The table lists the maximum shift of a host atom, outward shift of the neighbours and defect formation energy of 9 point defects in crystals that contain oxygen, calculated with PET-OMat-S+D3(BJ) in UPET.

```
crystal,crystal structure,defect,max. shift of a host atom (Å),mean outward shift of neighbours (Å),defect formation energy (eV)
ZnCdO2,P3m1,"Cd-on-Zn antisite (site 2 of 3), cell of 36 atoms",0.207,0.186,0.69
LuScAlInO6,R3,"Al-on-Sc antisite, cell of 40 atoms",0.164,-0.128,1.97
MgZn4Cd3O8,Cm,"Zn vacancy (site 1 of 3), cell of 31 atoms",0.297,0.205,5.60
MgZn3O4,P-43m,"Zn vacancy, cell of 31 atoms",0.193,0.192,5.76
Mg2ZnCdO4,Cm,"Zn vacancy, cell of 31 atoms",0.410,0.222,5.83
ZnAl2O4,spinel,"Zn-on-Al antisite, cell of 28 atoms",0.132,0.112,6.00
LaIO,P4/nmm,"La vacancy, cell of 23 atoms",0.261,0.260,11.68
ZrHfSi2O8,I-4,"Si vacancy (site 1 of 2), cell of 23 atoms",0.190,0.174,13.89
LuTaO4,P2/c,"Ta vacancy, cell of 23 atoms",0.267,0.168,17.29
```

Where the maximum shift of a host atom is larger, the outward shift of the neighbours tends to be larger too. The Ta vacancy in LuTaO4 goes against this: its maximum shift of a host atom is larger than that of the Zn vacancy in MgZn3O4 (0.267 Å against 0.193 Å), yet its outward shift of the neighbours is smaller (0.168 Å against 0.192 Å). The Zn vacancy in MgZn4Cd3O8 and the La vacancy in LaIO likewise run against the trend, since the maximum shift of a host atom of the Zn vacancy in MgZn4Cd3O8 is larger, 0.297 Å compared with 0.261 Å, while its outward shift of the neighbours is smaller, 0.205 Å compared with 0.260 Å. At the extremes of outward shift of the neighbours stand the La vacancy in LaIO with 0.260 Å and the Al-on-Sc antisite in LuScAlInO6 with -0.128 Å.

Defects are neutral, and the pure elements serve as the source and sink of atoms.